The following data cover 9 films with (010) faces. Their ionisation energy and minimum direct gap were calculated with vdW-DF-cx, using SIESTA. The geometries were taken from an earlier relaxation with PBEsol.

```
crystal	crystal structure	film	ionisation energy (eV)	minimum direct gap (eV)
ZrS2(010)	P2_1/c	9.5 Å	3.926	1.041
ZrO2(010)	P2_1/c	10.4 Å	3.498	2.257
LiLa2TaO6(010)	P2_1/c	11.5 Å	5.538	3.543
CsGaSe3(010)	P2_1/c	12.8 Å	4.115	2.019
GaAgTeSe(010)	Cc	8.6 Å	5.256	1.406
MgZnO2(010)	C2/m	7.5 Å	4.438	1.009
ScInN2(010)	C2/m	6.5 Å	4.205	0.343
Sc2S3(010)	C2/m	16.4 Å	5.253	1.098
TaVO5(010)	P2_1/m	3.7 Å	6.635	1.831
```

Within this set of crystals, the ionisation energy cannot be read off from the minimum direct gap.